Using VASP at the r2SCAN level, I obtained the density and minimum direct gap of 21 crystals that contain hydrogen, as listed below.

| crystal | density (g/cm³) | minimum direct gap (eV) |
|---|---|---|
| KNaH4N2 (Pm) | 1.6 | 2.38 |
| NaLiSiH6 (F-43m) | 1.3 | 2.62 |
| ZrTeH2O6 (R-3) | 5.7 | 3.89 |
| ZnH2SO5 (P-1) | 3.4 | 5.18 |
| CaH2CClO3 (C2/m) | 2.4 | 4.14 |
| KHO (R3m) | 2.1 | 4.18 |
| KMgH3 (cubic perovskite) | 1.7 | 5.30 |
| SrH2 (fluorite) | 3.0 | 3.29 |
| Li4HN (I4_1/a) | 1.2 | 2.77 |
| MgH2 (Pnma) | 1.8 | 4.07 |
| Ba3SrH6Se12N2 (P-6) | 4.3 | 0.50 |
| LiHSe (Pmc2_1) | 2.6 | 3.19 |
| Ca2OsH6 (Fm-3m) | 4.9 | 3.07 |
| Li2HN (R3m) | 1.5 | 3.33 |
| LiHS (Pmc2_1) | 1.4 | 4.01 |
| BaLiH3 (cubic perovskite) | 3.8 | 3.18 |
| CsH (CsCl type) | 4.0 | 3.15 |
| RbZn2BH2O3 (R32) | 3.6 | 4.81 |
| Na5H7Se4O18 (P-1) | 3.0 | 4.25 |
| NaCuTe2H2 (Pccm) | 3.9 | 1.53 |
| K3SiH7 (P4/mbm) | 1.7 | 3.58 |

In this table KMgH3 has the largest minimum direct gap, 5.30 eV, and Ba3SrH6Se12N2 the smallest, 0.50 eV. In this table I find no clear relation between the minimum direct gap and the density. The 4 crystals that contain nitrogen have a mean minimum direct gap of 2.25 eV. For the others the mean is 3.73 eV.